For 7 point defects in crystals that contain silicon we list here the density of states near the Fermi level and defect formation energy, which were obtained from calculations with PBEsol, carried out in GPAW.

```
crystal	crystal structure	defect	DOS within 0.4 eV of the Fermi level (states/eV per atom)	defect formation energy (eV)
Co3NiSi8	I4/mmm	Co interstitial, cell of 25 atoms	0.242	-0.319
TaSiC2	P6_3mc	Si-on-C antisite (next to 1 Si and 3 Ta), cell of 32 atoms	0.313	2.410
Si2GeC	P-4m2	Li interstitial, cell of 33 atoms	0.194	0.474
NbSi2	P6_222	Nb vacancy, cell of 26 atoms	0.325	4.094
CoNiSi4	R-3m	Si-on-Ni antisite, cell of 24 atoms	0.258	3.165
SiC	Imm2	Si-on-C antisite (site 3 of 3), cell of 30 atoms	0.164	-1.406
CaMnSi	P4/nmm	Mn vacancy, cell of 23 atoms	0.747	1.411
```

The density of states near the Fermi level broadly follows the defect formation energy, so that crystals whose defect formation energy is higher tend to have a density of states near the Fermi level that is higher too. A departure from this tendency is seen for the Si-on-Ni antisite in CoNiSi4 and the Mn vacancy in CaMnSi. Of the two, the Si-on-Ni antisite in CoNiSi4 has the higher defect formation energy, 3.165 eV compared with 1.411 eV, whereas its density of states near the Fermi level, 0.258 states/eV per atom, is lower than the 0.747 states/eV per atom of the Mn vacancy in CaMnSi. Among these crystals the defect formation energy is highest for the Nb vacancy in NbSi2, at 4.094 eV, and lowest for the Si-on-C antisite in SiC, at -1.406 eV. Only neutral defects are treated, and each energy is for atoms exchanged with the pure elements.